**Density of states near the Fermi level, maximum atomic spin moment and degree of spin polarisation near the Fermi level of crystals that contain sulfur**

The table lists the density of states near the Fermi level, maximum atomic spin moment and degree of spin polarisation near the Fermi level of 8 crystals that contain sulfur. All values were calculated with LDA in SIESTA 5.4.2. The geometries come from an earlier relaxation with PBE.

| crystal | DOS within 0.2 eV of the Fermi level (states/eV per atom) | max. spin moment of an atom (μB) | degree of spin polarisation (%) |
|---|---|---|---|
| BaVS3 (P6_3/mmc) | 0.70 | 0.77 | 80.82 |
| SrVS3 (P6_3/mmc) | 0.73 | 0.74 | 78.89 |
| VPbS3 (P6_3/mmc) | 0.70 | 0.40 | 62.38 |
| TaCrS2O2 (Cmmm) | 0.40 | 2.60 | 54.44 |
| VCrS2O2 (Cmmm) | 0.48 | 2.39 | 50.02 |
| CrPS2O2 (Cmmm) | 0.38 | 2.90 | 45.79 |
| NbCrS2O2 (Cmmm) | 0.42 | 2.54 | 44.32 |
| CrMoS6 (Fm-3m) | 0.89 | 0.89 | 16.76 |

The density of states near the Fermi level is highest for CrMoS6 (0.89 states/eV per atom). It is lowest for CrPS2O2 (0.38 states/eV per atom). The density of states near the Fermi level and the maximum atomic spin moment tend to move in opposite directions. A higher density of states near the Fermi level mostly comes with a smaller maximum atomic spin moment. CrMoS6 and VPbS3 do not fit the tendency. CrMoS6 has a higher density of states near the Fermi level (0.89 states/eV per atom, against 0.70 states/eV per atom for VPbS3). Its maximum atomic spin moment is larger all the same (0.89 μB, against 0.40 μB). The 4 crystals that contain oxygen have a mean density of states near the Fermi level of 0.42 states/eV per atom. The others have a mean of 0.76 states/eV per atom.